The table covers 14 crystals that contain hafnium. Their band gaps were obtained from calculations with PBE0@PBE in GPAW. The crystal structures had been relaxed beforehand with PBE. The mean atomic mass follows directly from the composition and is not a calculated quantity.

| crystal | mean atomic mass (u) | band gap (eV) |
|---|---|---|
| Hf8O13 (R-3) | 77.9 | 2.1 |
| Li5HfP3 (C2/c) | 34.0 | 2.4 |
| Zr3HfS8 (P1) | 59.1 | 2.4 |
| HfMoO5 (Pm) | 50.6 | 2.9 |
| HfWO5 (Pmn2_1) | 63.2 | 3.3 |
| KLiHfN2 (P-4m2) | 50.5 | 3.4 |
| HfSi2GeO8 (Pmmm) | 36.3 | 4.2 |
| HfSiO4 (Pmmm) | 45.1 | 4.5 |
| Ba2Hf3PbO9 (P4/mmm) | 77.4 | 5.5 |
| Zr2HfO6 (Immm) | 50.8 | 6.1 |
| ZrHfO4 (P2_1) | 55.6 | 6.4 |
| ZrHf3O8 (Cmmm) | 62.9 | 6.4 |
| HfO2 (P4_2/mnm) | 70.2 | 6.5 |
| ZrHfO4 (Pban) | 55.6 | 7.0 |

The largest band gap belongs to ZrHfO4 (Pban) and the smallest band gap to Hf8O13. Band gap and mean atomic mass show no consistent trend with respect to each other here. Crystals that contain oxygen, 11 in total, average 5.0 eV in band gap. The remaining crystals average 2.7 eV.